### Comparing density and mean nearest-neighbour distance across crystals that contain aluminium

We use VASP with r2SCAN+rVV10 to calculate the density and mean nearest-neighbour distance of 6 crystals that contain aluminium. The table shows the results. We obtain the mean atomic mass from the formula, not from the calculations.

```
crystal         density (g/cm³)  mean nearest-neighbour distance (Å)  mean atomic mass (u)
AlBN2 (Cm)                3.059                                 1.58                  16.5
Sc3AlN4 (Cmmm)            4.240                                 2.17                  27.2
Al2Mo (I4/mmm)            5.495                                 2.67                  50.0
AlInP2 (P-4m2)            3.719                                 2.42                  50.9
Nb3Al (Pm-3n)             7.236                                 2.67                  76.4
Nb6AlSn (Pm-3)            8.039                                 2.65                  87.9
```

Crystals with a larger mean nearest-neighbour distance tend to have a higher density as well. Compared with Nb6AlSn, Al2Mo goes against the trend. It has a larger mean nearest-neighbour distance, 2.67 Å instead of 2.65 Å, and still its density of 5.495 g/cm³ is lower than the 8.039 g/cm³ of Nb6AlSn. The mean nearest-neighbour distance is almost the same for Al2Mo (2.67 Å) and Nb6AlSn (2.65 Å). Their densities, 5.495 g/cm³ and 8.039 g/cm³, are clearly different.